The following 12 crystals that contain barium are listed with their volume per atom and density, as calculated with LDA in the program VASP.

```
crystal,structure,volume per atom (Å³),density (g/cm³)
BaSrMgWO6,F-43m,12.39,7.09
BaTlO3,cubic perovskite,15.21,8.51
BaSnF4,P4/nmm,15.99,5.75
BaF2,fluorite,18.78,5.17
BaMgAsF,P4/nmm,21.89,4.85
Ba2H3I,P-3m1,21.99,5.09
BaC2,C2/c,22.11,4.04
BaZrS3,Pnma,23.87,4.52
BaH,P-1,25.05,4.58
BaMg2Sb2,P-3m1,30.76,4.64
BaTe,rock salt,40.98,5.37
BaTe,zinc blende,56.02,3.93
```

The volume per atom and the density broadly move in opposite directions: where the volume per atom is larger, the density is mostly lower. One counterexample is BaTe (rock salt), whose volume per atom of 40.98 Å³ is larger than that of BaC2 (22.11 Å³), although its density, 5.37 g/cm³, is higher than the 4.04 g/cm³ of BaC2.

BaTe (rock salt) is denser than BaC2 even though its atoms take up more room. The reason is the mean atomic mass, which is 132.47 u for BaTe (rock salt) and 53.78 u for BaC2. Since density is this mass divided by the volume per atom, the heavier atoms outweigh the extra volume. Among these crystals, the volume per atom is largest for BaTe (zinc blende) and smallest for BaSrMgWO6, at 56.02 Å³ and 12.39 Å³ respectively.